The work function and density of states near the Fermi level shown here were calculated for 10 films with (001) faces with VASP at the LDA level. The geometries come from a prior relaxation with PBEsol.

| crystal | crystal structure | film | work function (eV) | DOS within 0.2 eV of the Fermi level (states/eV per atom) |
|---|---|---|---|---|
| NaHg(001) | Cmcm | 7.7 Å | 3.20 | 0.35 |
| InAu3BiSb(001) | P2_1/m | 8.8 Å | 4.63 | 0.40 |
| Pd4Se(001) | P-42_1c | 8.5 Å | 5.13 | 0.73 |
| NiPd2RuGe2(001) | P-4m2 | 6.4 Å | 5.04 | 1.14 |
| Ag(001) | fcc | 12.2 Å | 4.67 | 0.28 |
| TaW2(001) | Fmmm | 13.5 Å | 5.06 | 0.60 |
| TiC(001) | rock salt | 12.9 Å | 4.87 | 0.14 |
| NiSi(001) | – | 9 Å, Ni at the surface | 4.96 | 0.31 |
| Zr2N(001) | rutile | 6.6 Å | 3.30 | 0.96 |
| PdSe2(001) | Pa-3 | 6.3 Å | 5.26 | 0.27 |

Across these crystals, the work function varies without a clear dependence on the density of states near the Fermi level. The mean work function is 5.14 eV among the 3 crystals that contain palladium and 4.38 eV among the others. The work function ranges from 3.20 eV for NaHg(001) to 5.26 eV for PdSe2(001).